The table gives the elastic constant C44, elastic constant C13, Debye temperature and effective hole mass calculated for 9 crystals of three elements. The calculations were performed with the unnamed code at the r2SCAN+D3(BJ) level.

```
crystal   structure  C44 (GPa)  C13 (GPa)  elastic Debye temperature (K)  hole mass (mₑ)
Sc3In2N5     I4/mmm     152.75        131                            690             0.5
ScInN2         R-3m      97.44        103                            624             0.4
BeSnP2        I-42d      68.96         54                            457             0.2
La2ReO5        P4/n      59.75         90                            376             2.1
ScGaN2         P3m1      58.07        124                            524             2.6
CdSnP2        I-42d      43.46         55                            290             0.2
Al2AsP          R3m      42.56         43                            471             0.3
In2AsP          R3m      27.56         37                            274             0.1
Sr6GaN5    P6_3/mcm      20.87         32                            326             2.0
```

Among the crystals considered, Sc3In2N5 has the highest Debye temperature, at 690 K, while the lowest Debye temperature, 274 K, is obtained for In2AsP. A tendency for the elastic constant C44 to be higher in crystals whose Debye temperature is higher can be seen in the table. This tendency does not hold for ScGaN2 and BeSnP2. Although ScGaN2 has the higher Debye temperature of the two (524 K against 457 K), its elastic constant C44, 58.07 GPa, is lower than that of BeSnP2, 68.96 GPa. The mean Debye temperature amounts to 613 K for the 3 crystals that contain scandium and to 366 K for the others.